### Computed Poisson's ratio, elastic constant C11 and density of crystals that contain zinc

The following Poisson's ratio, elastic constant C11 and density of 16 crystals that contain zinc were calculated with UPET at the PET-OMAD-S level.

```
crystal     structure  Poisson's ratio  C11 (GPa)  density (g/cm³)
ZnAu        CsCl type           0.4253        135           14.268
TiZnAg2       Heusler           0.3743        130            8.705
Ti2ZnN2          P4mm           0.3693        196            4.329
ZnHg5Te6         P31m           0.3589         61            7.600
ZrZnIr2       Heusler           0.3530        255           14.623
ZnHgSe2           R3m           0.3400         83            6.917
ZnTe        rock salt           0.3307        117            7.068
ZnCdTe2          P3m1           0.3227         64            5.785
Zn3Te2Se         P3m1           0.2995         92            5.621
SrZn3Cu2       P6/mmm           0.2977        106            6.820
Zn3TeS2          P3m1           0.2976        108            4.880
ZnGeSb2         I-42d           0.2849         71            5.637
ZnIn2S4           I-4           0.2786         47            4.284
Zn3Be3Se5S       P3m1           0.2751        121            4.706
ZnGa2Te4          I-4           0.2405         50            5.745
KZnSb        P6_3/mmc           0.2107         88            4.115
```

Where the density is higher, the Poisson's ratio is mostly higher too. Compare SrZn3Cu2 with Ti2ZnN2: the density is 6.820 g/cm³ against 4.329 g/cm³, while the Poisson's ratio is 0.2977 against 0.3693, so the Poisson's ratio of SrZn3Cu2 is lower despite its higher density. The 3 crystals that contain sulfur have a mean density of 4.623 g/cm³, the others one of 7.479 g/cm³.